Calculated electron mean free path at 300 K, Drude plasma energy, density of states near the Fermi level and phonon-limited resistivity at 300 K of crystals that contain silicon

Listed below are the electron mean free path at 300 K, Drude plasma energy, density of states near the Fermi level and phonon-limited resistivity at 300 K of 16 crystals that contain silicon, as obtained from calculations at the PBEsol level with the unnamed code.

\begin{tabular}{lrrrrr}
\hline
crystal & structure & electron mean free path at 300 K (nm) & Drude plasma energy (eV) & DOS within 0.2 eV of the Fermi level (states/eV per atom) & resistivity from phonons at 300 K (μΩ cm) \\
\hline
Ta3WSi2 & Fmm2 & 3.01 & 3.977 & 0.733 & 45.94 \\
NbMoSiC & P3m1 & 1.59 & 3.656 & 0.696 & 81.10 \\
CaNi2Si2 & I4/mmm & 8.19 & 5.451 & 0.575 & 12.65 \\
Nb2Si & CdI2 type & 7.15 & 5.489 & 0.524 & 16.85 \\
LaRh2Si2 & I4/mmm & 6.60 & 4.002 & 0.522 & 27.79 \\
Hf2AlSi2 & Immm & 7.47 & 4.365 & 0.402 & 22.05 \\
TiSi2 & Fddd & 12.36 & 5.157 & 0.363 & 10.88 \\
ScSi2 & Cmcm & 8.99 & 5.381 & 0.358 & 14.53 \\
ZrTiSi3Ge & C2 & 10.43 & 5.190 & 0.348 & 13.61 \\
HfTiSi3Ge & C2 & 11.07 & 5.323 & 0.346 & 12.57 \\
PtSi2 & Pnnm & 7.94 & 4.124 & 0.328 & 24.47 \\
TiTaSi2Ge2 & F222 & 15.68 & 4.237 & 0.281 & 14.84 \\
TaWSi4 & Cmmm & 15.62 & 4.317 & 0.237 & 12.12 \\
ZrTiSi4 & Amm2 & 14.81 & 2.917 & 0.231 & 20.10 \\
MoSiGe & I4mm & 31.30 & 2.280 & 0.123 & 17.67 \\
WMoSi4 & P4/mmm & 38.10 & 2.552 & 0.086 & 13.61 \\
\hline
\end{tabular}

With a density of states near the Fermi level of 0.733 states/eV per atom, Ta3WSi2 stands at the top of the set. WMoSi4 stands at the bottom, with 0.086 states/eV per atom. The data suggest an inverse tendency: where the electron mean free path at 300 K is longer, the density of states near the Fermi level is usually lower. An exception is TiSi2. Its electron mean free path at 300 K (12.36 nm) is longer than that of PtSi2 (7.94 nm), yet its density of states near the Fermi level, 0.363 states/eV per atom, is higher than the 0.328 states/eV per atom of PtSi2.

Calculations of this kind do not establish whether all of these crystals can be made, and some of them exist only on paper.